The table lists the distance to the site's neighbours, change in volume per atom and density of states near the Fermi level of 7 zinc-doped crystals that contain carbon. All values were calculated with PBEsol in VASP.

| crystal | crystal structure | defect | mean distance to neighbours (Å) | change in volume (%) | DOS within 0.4 eV of the Fermi level (states/eV per atom) |
|---|---|---|---|---|---|
| ZrHfAl4C5 | R3m | Zn-doped, cell of 33 atoms | 2.07 | 0.5 | 0.2 |
| LiC6 | P6/mmm | Zn-doped, cell of 28 atoms | 2.75 | 17.9 | 0.2 |
| Ti2GaC | P6_3/mmc | Zn-doped, cell of 32 atoms | 2.93 | 0.1 | 0.4 |
| Ta2AlC | P6_3/mmc | Zn-doped, cell of 32 atoms | 2.95 | -0.1 | 0.3 |
| TiTaAlC | P-3m1 | Zn-doped, cell of 32 atoms | 2.95 | 0.0 | 0.3 |
| Hf2InC | P6_3/mmc | Zn-doped, cell of 32 atoms | 3.17 | -0.7 | 0.3 |
| Zr2InC | P6_3/mmc | Zn-doped, cell of 32 atoms | 3.21 | -0.7 | 0.4 |

Crystals with a larger change in volume per atom tend to have a smaller distance to the site's neighbours. Compare Zn-doped LiC6 with Zn-doped ZrHfAl4C5. The change in volume per atom of Zn-doped LiC6 is larger, at 17.9 % against 0.5 %. But its distance to the site's neighbours is larger, at 2.75 Å against 2.07 Å.